Calculated minimum direct gaps of crystals that contain oxygen

The minimum direct gaps of 19 crystals that contain oxygen are shown below. They were computed with SIESTA at the PW91 level. All structures were first relaxed with PBE. The values were then calculated on these structures. The mean atomic mass comes from the formula alone, not from the calculations.

| crystal | structure | mean atomic mass (u) | minimum direct gap (eV) |
|---|---|---|---|
| NbO2 | I4_1/a | 41.63 | 0.5 |
| Li2AgAuPd2O4 | Pmm2 | 59.56 | 0.7 |
| HfGeO4 | P-4m2 | 52.52 | 0.9 |
| Pb4BiSb3O14 | R-3m | 73.96 | 1.2 |
| Ba2TiSnO6 | P4/mmm | 53.72 | 1.8 |
| ZrHfTi2O8 | C222 | 41.12 | 2.2 |
| TaNbAg2O6 | C2/c | 58.56 | 2.3 |
| ScGa3O6 | Cm | 35.01 | 2.4 |
| AlSbO4 | P3_121 | 35.46 | 2.7 |
| Ta2O5 | Cmmm | 63.13 | 2.7 |
| BaCaLuAsO6 | F-43m | 52.33 | 2.9 |
| BaZrAl2O6 | R32 | 37.85 | 3.1 |
| LaLu2BiO6 | Pm | 79.38 | 3.2 |
| BaCaLaAsO6 | F-43m | 48.72 | 3.4 |
| Sc2CdSi2O8 | P-3c1 | 29.73 | 3.7 |
| HfO2 | fluorite | 70.16 | 3.8 |
| LaLuAl2O6 | I-42m | 46.38 | 3.8 |
| La5YO9 | P3m1 | 61.83 | 3.9 |
| HfB2O5 | P2_1/c | 35.01 | 4.5 |

No clear link between the mean atomic mass and the minimum direct gap appears in these data. The 4 crystals that contain lanthanum have a mean minimum direct gap of 3.6 eV. The others have a mean of 2.4 eV. The smallest minimum direct gap is found for NbO2, with 0.5 eV. The largest is found for HfB2O5, with 4.5 eV. With a mean atomic mass of 41.63 u, NbO2 is close to ZrHfTi2O8 at 41.12 u. Yet the minimum direct gap of NbO2 is 0.5 eV, against 2.2 eV for ZrHfTi2O8.